# Overview of the calculated densities of crystals that contain silicon

Listed below are the densities of 14 crystals that contain silicon, as calculated with CHGNet 0.3.0 using the chgnet package. The mean atomic mass is given for reference and is derived from the chemical formula alone.

| crystal | structure | density (g/cm³) | mean atomic mass (u) |
|---|---|---|---|
| NbSi2 | I4/mmm | 5.521 | 50 |
| ZrSi5N8 | Pm | 3.454 | 25 |
| Ti2VWSi8 | C222 | 5.666 | 46 |
| Mn3CoSi4 | R3 | 6.234 | 42 |
| SiO2 | Pccn | 2.373 | 20 |
| WSi2 | P6_422 | 9.761 | 80 |
| Si6GeC5 | Cm | 3.510 | 25 |
| SiSn3O8 | Cmmm | 6.237 | 43 |
| SiGe | P-6m2 | 3.796 | 50 |
| V2CoRuSi2 | Pmn2_1 | 6.845 | 53 |
| SiGe3O8 | C2 | 3.416 | 31 |
| SiGeC14 | Imm2 | 4.095 | 17 |
| HfTiSi2 | Pmc2_1 | 7.257 | 71 |
| SiGe2SnO8 | P-1 | 5.854 | 35 |

The mean atomic masses and densities in the table are broadly correlated: crystals with a higher mean atomic mass mostly show a higher density. Counter to this tendency, the density of SiGe (3.796 g/cm³) is lower than that of SiGe2SnO8 (5.854 g/cm³), even though the mean atomic mass of SiGe is higher (50 u vs 35 u). The lower density of SiGe compared with SiGe2SnO8, despite its heavier atoms, is explained by its larger volume per atom, 22.032 Å³ against 9.928 Å³. The tendency is also not followed by SiGe3O8 and SiGeC14. A higher mean atomic mass is computed for SiGe3O8 (31 u) than for SiGeC14 (17 u), whereas the density of SiGe3O8, 3.416 g/cm³, is lower than that of SiGeC14, 4.095 g/cm³. SiGe3O8 is less dense than SiGeC14 even though its atoms are heavier on average. This follows from the volume per atom, which is 15.150 Å³ for SiGe3O8 and 6.814 Å³ for SiGeC14.